Shown below are 11 crystals of three elements with their elastic constant C33, elastic constant C44 and volume per atom. All values were calculated with PBEsol using the unnamed plane-wave code.

| crystal | C33 (GPa) | C44 (GPa) | volume per atom (Å³) |
|---|---|---|---|
| SrAgAs (P4_2/mmc) | 46.40 | 5.32 | 30.77 |
| CdPbP2 (I-42d) | 78.37 | 34.38 | 26.50 |
| Nb4Se3S (P-6m2) | 305.95 | 122.79 | 16.89 |
| VGa3O7 (R3m) | 234.33 | 58.04 | 11.93 |
| Cd4HgSe5 (I-4) | 63.35 | 22.16 | 28.27 |
| TiRuGe (P-62m) | 250.01 | 92.31 | 14.68 |
| AlGa2Sb3 (I-4m2) | 81.09 | 38.52 | 28.75 |
| Sc2AlC2 (I4/mmm) | 332.71 | 82.56 | 13.42 |
| Pb6As3P (R-3m) | 63.71 | 10.89 | 32.19 |
| NbZnAu6 (P4/mmm) | 257.63 | 51.55 | 16.85 |
| MgZnO2 (P-4m2) | 147.68 | 69.91 | 11.84 |

Crystals with a higher elastic constant C33 tend to have a higher elastic constant C44 as well. The trend does not hold everywhere. Compared with MgZnO2, NbZnAu6 has a higher elastic constant C33 (257.63 GPa against 147.68 GPa), but its elastic constant C44 is lower (51.55 GPa against 69.91 GPa). Of the crystals in the table, Nb4Se3S has the highest elastic constant C44 at 122.79 GPa, and SrAgAs has the lowest, at 5.32 GPa.